Transverse speed of sound, bulk modulus, lattice parameter a and longitudinal speed of sound of crystals of space group Pmmm that contain nickel

The following table gathers 7 crystals of space group Pmmm that contain nickel, together with their transverse speed of sound, bulk modulus, lattice parameter a and longitudinal speed of sound as calculated at the PBEsol level in VASP.

| crystal | transverse speed of sound (km/s) | bulk modulus (GPa) | a (Å) | longitudinal speed of sound (km/s) |
|---|---|---|---|---|
| CoNiCu2 | 2.8 | 195.08 | 2.451 | 5.57 |
| FeNi5 | 3.4 | 222.81 | 2.459 | 6.29 |
| Co3Ni2Ru | 3.3 | 242.81 | 2.479 | 6.22 |
| Ni3Pd | 2.9 | 216.65 | 2.574 | 5.72 |
| Ta2CoNi | 2.0 | 234.67 | 2.762 | 4.64 |
| Al4NiPt2Ru | 2.5 | 200.94 | 3.108 | 5.31 |
| NiCuPd4Sn2 | 2.3 | 173.18 | 3.874 | 4.81 |

Of all the crystals here, NiCuPd4Sn2 has the largest lattice parameter a (3.874 Å), while CoNiCu2 has the smallest (2.451 Å). If you plot the longitudinal speed of sound against the lattice parameter a, most points follow a falling trend, so a larger lattice parameter a usually means a lower longitudinal speed of sound. You can see an exception in Co3Ni2Ru and CoNiCu2: Co3Ni2Ru has the larger lattice parameter a of the two, 2.479 Å compared with 2.451 Å, and still its longitudinal speed of sound (6.22 km/s) is higher than that of CoNiCu2 (5.57 km/s). Grouping the crystals gives the following means for the lattice parameter a: 2.564 Å for the 3 that contain cobalt, and 3.004 Å for the remainder.